### Effective hole mass and band gap, crystals that contain antimony

Entries: 8 crystals that contain antimony. For each, effective hole mass and band gap as calculated with PBE (FLEUR MaX-R8.1). Input structures: relaxed with PBEsol.

| crystal | structure | hole mass (mₑ) | band gap (eV) |
|---|---|---|---|
| CaSb2O6 | P-31m | 3.241 | 2.946 |
| Cs3Sb | Fm-3m | 0.691 | 0.952 |
| Rb2KAu3Sb2 | R-3m | 0.473 | 1.095 |
| RbK2Au3Sb2 | R3m | 0.444 | 1.029 |
| LiSbTe2 | P-3m1 | 0.276 | 0.594 |
| Ca4Sb2O | I4/mmm | 0.263 | 0.859 |
| B2SbAs | R3m | 0.225 | 0.699 |
| Al3GaSb2As2 | Cmm2 | 0.148 | 0.462 |

Of all entries, CaSb2O6 has the largest effective hole mass and Al3GaSb2As2 the smallest (3.241 mₑ and 0.148 mₑ). Crystals with a larger band gap mostly have a larger effective hole mass as well. Rb2KAu3Sb2 vs Cs3Sb: the band gap of Rb2KAu3Sb2 is larger (1.095 eV vs 0.952 eV), its effective hole mass smaller (0.473 mₑ vs 0.691 mₑ). Contrary to the trend.